# Comparing maximum gap near the Fermi level and maximum atomic spin moment across point defects in crystals that contain nitrogen

Below are 11 point defects in crystals that contain nitrogen. Their maximum gap near the Fermi level and maximum atomic spin moment come from calculations with HSE06@PBE in GPAW. The relaxation of the structures was done beforehand, with PBEsol.

```
crystal	crystal structure	defect	max. gap near the Fermi level (eV)	max. spin moment of an atom (μB)
GaN	zinc blende	Ga vacancy, cell of 31 atoms	1.4	0.23
Si2N2O	Cmc2_1	25% P	3.1	0.30
Ge3N4	I-43d	C-doped, cell of 28 atoms	2.2	0.24
B3P2N	Cmc2_1	O-doped, cell of 48 atoms	1.3	0.11
Mg2SiGeN4	Pc	Bi-doped, cell of 32 atoms	1.9	0.11
AlN	wurtzite	N interstitial, cell of 49 atoms	2.1	0.20
B3PN2	Cm	O-doped, cell of 36 atoms	1.3	0.14
Si3Ge3N8	P-6	6.25% C	2.2	0.23
SiGeN2O	Cc	H-doped, cell of 30 atoms	2.3	0.19
Hf5GeN8	Pm	6.25% C	2.3	0.24
Si3N4	P31c	Sb-doped, cell of 28 atoms	2.0	0.20
```

The mean maximum gap near the Fermi level is 2.3 eV for the 5 crystals that contain silicon. It is 1.8 eV for the other crystals. In most cases, a larger maximum gap near the Fermi level goes with a larger maximum atomic spin moment. There may be exceptions. An exception is H-doped SiGeN2O. Its maximum gap near the Fermi level is larger than that of the Ga vacancy in GaN, at 2.3 eV against 1.4 eV. Its maximum atomic spin moment is smaller, though, at 0.19 μB against 0.23 μB.